Formation energy, density and volume per atom of crystals that contain tin

The table lists the formation energy, density and volume per atom of 8 crystals that contain tin, as calculated with PBEsol in VASP. Some of these crystals are hypothetical, and calculations of this kind do not show whether all of them can be made.

| crystal | structure | formation energy (eV/atom) | density (g/cm³) | volume per atom (Å³) |
|---|---|---|---|---|
| La4AlAgSn2 | C2/m | -0.552 | 7.1 | 27.00 |
| TiSi2SnO8 | P3m1 | -2.499 | 2.3 | 21.49 |
| CuPdSn2 | Pnnm | -0.321 | 8.9 | 19.03 |
| SrSn2O3 | P2_1/m | -1.793 | 6.0 | 17.07 |
| Pt10Si2SnPb | Pmmm | -0.475 | 17.3 | 15.97 |
| Cu2AuSn | Pmmn | -0.059 | 11.9 | 15.41 |
| Ge5SnC6 | P31m | 0.446 | 6.1 | 12.48 |
| Si7SnC8 | R3m | -0.066 | 3.9 | 11.01 |

- The formation energy mostly decreases as the volume per atom increases.
- La4AlAgSn2 does not follow this tendency. Compared with TiSi2SnO8, it has the larger volume per atom (27.00 Å³ against 21.49 Å³), but the higher formation energy (-0.552 eV/atom against -2.499 eV/atom).
- The formation energy ranges from -2.499 eV/atom for TiSi2SnO8 to 0.446 eV/atom for Ge5SnC6.